Entries: 9 crystals of four elements. Columns: density, effective hole mass and formation energy, as calculated with LDA in VASP. Caveat: the calculations say nothing on whether all these crystals can be made, and some are paper crystals only.

| crystal | structure | density (g/cm³) | hole mass (mₑ) | formation energy (eV/atom) |
|---|---|---|---|---|
| Ca2TiSnO6 | P4/mmm | 4.79 | 1.1 | -2.986 |
| Li2TaNbO6 | P4/mmm | 5.34 | 1.7 | -2.829 |
| Zn2GeSnO6 | R3 | 6.71 | 2.2 | -1.901 |
| Y2ScGaN4 | Pm | 4.97 | 0.9 | -1.519 |
| Mg6ZnCdS8 | Cmmm | 3.53 | 0.5 | -1.348 |
| Y2AlGa2N5 | R3m | 6.31 | 0.5 | -1.129 |
| ScGaInN3 | C2/m | 6.89 | 0.5 | -0.829 |
| Zn5Cd2HgS8 | Pm | 5.07 | 0.4 | -0.734 |
| Zn4Si3GeAs8 | P-4 | 5.00 | 0.1 | -0.162 |

The effective hole mass ranges from 0.1 mₑ for Zn4Si3GeAs8 to 2.2 mₑ for Zn2GeSnO6. Crystals with a larger effective hole mass mostly have a lower formation energy. The comparison between Zn2GeSnO6 and Ca2TiSnO6 breaks the pattern. The effective hole mass is 2.2 mₑ for Zn2GeSnO6 and 1.1 mₑ for Ca2TiSnO6, but the formation energy of Zn2GeSnO6, -1.901 eV/atom, is higher than the -2.986 eV/atom found for Ca2TiSnO6. Averaged over the 3 crystals that contain oxygen, the effective hole mass is 1.7 mₑ, against 0.5 mₑ for the remaining ones.